This brief covers 7 crystals that contain tungsten. Their density and volume per atom were calculated with PBE, run in the unnamed code. Mean atomic masses are taken from the formulae, not from the calculations.

| crystal | structure | density (g/cm³) | volume per atom (Å³) | mean atomic mass (u) |
|---|---|---|---|---|
| Hf3WO8 | Cmmm | 9.3 | 12.5 | 70.6 |
| MgWO4 | P2/c | 6.7 | 11.3 | 45.4 |
| HfW3O8 | P1 | 11.0 | 10.8 | 71.5 |
| TaW3 | R-3m | 18.4 | 16.5 | 183.1 |
| RuW | P4/mmm | 15.8 | 15.0 | 142.5 |
| NbW3O8 | P2/m | 9.4 | 11.4 | 64.4 |
| Li2WO3 | C2/c | 7.8 | 8.8 | 41.0 |

- Of all the entries, TaW3 has the highest density, at 18.4 g/cm³. The lowest density, 6.7 g/cm³, is found for MgWO4.
- On the whole, the mean atomic mass rises with the density.
- Compare NbW3O8 with Hf3WO8: the density is 9.4 g/cm³ against 9.3 g/cm³, so higher for NbW3O8, while the mean atomic mass of NbW3O8 is lower, 64.4 u against 70.6 u.